For 14 crystals of space group R3m that contain sulfur, the density and Poisson's ratio given below were obtained from MACE-MPA-0 calculations performed in MACE 0.3.16.

```
crystal,density (g/cm³),Poisson's ratio
Sn4S7O,4.311,0.2630
Ge4TeS3,4.192,0.2879
Mg2Pb3SeS4,6.081,0.2912
Rb3KSeS4,2.640,0.3023
EuTlSeS,6.635,0.3061
GeS,4.138,0.3063
Zn4Te2SeS,5.024,0.3080
Zn3Cd2Se4S,5.012,0.3273
ZnHgS2,5.829,0.3322
Zn3Hg2Se4S,6.102,0.3325
Hg4Te2SeS,7.334,0.3329
Cd4Te2SeS,5.215,0.3477
Cd2Pb3SeS4,7.009,0.3519
Hg5Se2S3,7.282,0.3585
```

Across the table, density and Poisson's ratio tend to increase together: crystals with a higher density mostly have a higher Poisson's ratio. Mg2Pb3SeS4 and Zn3Cd2Se4S depart from this tendency. Mg2Pb3SeS4 has the higher density (6.081 g/cm³ against 5.012 g/cm³), yet its Poisson's ratio (0.2912) is lower than that of Zn3Cd2Se4S (0.3273). For Zn4Te2SeS 0.3080, Cd4Te2SeS 0.3477, Hg4Te2SeS 0.3329, which differ only in one element taken down a group, the Poisson's ratio rises at some steps and falls at others. A mean Poisson's ratio of 0.3423 is found for the 3 crystals that contain cadmium, against 0.3110 for the rest. The Poisson's ratio ranges from 0.2630 for Sn4S7O to 0.3585 for Hg5Se2S3. It should be kept in mind that such calculations do not show whether every crystal listed can be made. Some have so far been described only on paper.